## Table of Young's modulus and bulk modulus for crystals that contain scandium

Calculated Young's modulus and bulk modulus for 14 crystals that contain scandium. Method: MACE-MPA-0. Code: MACE 0.3.16.

```
crystal            Young's modulus (GPa)  bulk modulus (GPa)
YSc6InN8 (Pmm2)                    326.9                 179
Sc4CoIr7 (C2/m)                    206.0                 212
ScZrAg3Hg3 (Pm)                     64.5                  69
YSc2In2N5 (C2/c)                   267.5                 173
LuSc5Ta2O14 (C2)                   206.8                 148
Sc3Al2GaN6 (Cm)                    145.1                 142
Sc3AlN4 (Pm-3m)                    383.1                 216
ScTi3O4 (Cmmm)                     179.9                 214
ScAlGa2O6 (P1)                     155.4                 142
ScAlGa2N4 (P2/m)                   260.9                 213
ScVSi4 (F222)                      221.6                 141
ScNbC2 (P4/mmm)                    381.6                 228
ScZnAu6 (C2/m)                      50.3                 116
Sc4CuAg3O8 (R-3m)                   94.5                 119
```

Young's modulus and bulk modulus tend to rise together here. There are exceptions. YSc2In2N5 is an exception with respect to ScTi3O4. Its Young's modulus is higher (267.5 GPa against 179.9 GPa), but its bulk modulus is lower (173 GPa against 214 GPa). Sc4CoIr7 and LuSc5Ta2O14 barely differ in Young's modulus (206.0 GPa, 206.8 GPa). In bulk modulus they are well apart (212 GPa, 148 GPa). Of these crystals, 5 contain nitrogen. Their Young's moduli average 276.7 GPa, against 173.4 GPa for the others. Largest value of Young's modulus is for Sc3AlN4 (383.1 GPa). Smallest is for ScZnAu6 (50.3 GPa).